## Elastic constant C13, elastic constant C12 and Young's modulus of crystals of 5 elements

The table lists the elastic constant C13, elastic constant C12 and Young's modulus of 17 crystals of 5 elements, calculated with PET-MAD-S 1.6 in UPET.

```
crystal         structure  C13 (GPa)  C12 (GPa)  Young's modulus (GPa)
CuAg3Ge4P4S4          R3m         46      42.79                  77.44
NaLiTaVO6              R3         71      82.22                 120.49
AlGaIn2Sn8P4        P-6m2         37      41.98                  37.27
Cs3RbLi2In2I12        R3m          6       8.65                  16.54
NbSiGe2Sn2C2         P3m1         75      42.82                 103.22
NaLiVBiO6              R3          7      84.83                  86.79
Cu3AgGe4P4S4          R3m         49      49.02                  84.59
ZnCdHg4Te4S2         P3m1         32      36.20                  33.50
Al4In4SbAs3P4         R3m         35      43.11                  82.21
Y2ScAlGa4N8          P3m1         99      93.35                  96.21
Cd6Hg2Te6SeS          R3m         27      31.99                  35.68
AlGa2In3AsN5         P3m1         81      95.11                 143.35
ScAlIn4As4N2         P3m1         53      51.82                  66.69
Li2LaYCu4P4         P-3m1         46      51.13                 127.21
Cd3HgTe2SeS          P3m1         31      36.79                  30.58
Al2GaInBP5            R3m         43      52.41                 121.88
Al3GaIn4Sb4As4        R3m         28      35.30                  66.31
```

Crystals with a higher elastic constant C13 tend to have a higher Young's modulus. The tendency does not hold for AlGaIn2Sn8P4 and NaLiVBiO6. Although AlGaIn2Sn8P4 has a higher elastic constant C13, 37 GPa against 7 GPa, its Young's modulus of 37.27 GPa is lower than the 86.79 GPa of NaLiVBiO6. Averaged over the 3 crystals that contain nitrogen, the elastic constant C13 is 78 GPa. The remaining crystals average 38 GPa. Y2ScAlGa4N8 has the highest elastic constant C13 in the set, 99 GPa, while Cs3RbLi2In2I12 has the lowest elastic constant C13, 6 GPa.